### Formation energy and lattice parameter c for a set of crystals of space group I4/mcm that contain selenium

For 7 crystals of space group I4/mcm that contain selenium we computed the formation energy and lattice parameter c at the PET-OMat-S level in UPET. The results are given in the following table.

| crystal | formation energy (eV/atom) | c (Å) |
|---|---|---|
| TlSe | −0.29 | 7.17 |
| InSe | −0.46 | 6.90 |
| MgPbSe2 | −0.77 | 6.98 |
| GaInSe2 | −0.50 | 6.45 |
| HgPbSe2 | −0.24 | 7.26 |
| CdPbSe2 | −0.45 | 7.14 |
| ZnPbSe2 | −0.49 | 6.79 |

On the whole, the formation energy goes up with the lattice parameter c: where the lattice parameter c is larger, the formation energy is mostly higher too. For MgPbSe2 against ZnPbSe2 it works the other way: the larger lattice parameter c belongs to MgPbSe2 (6.98 Å against 6.79 Å), but the formation energy of MgPbSe2 is lower (−0.77 eV/atom against −0.49 eV/atom).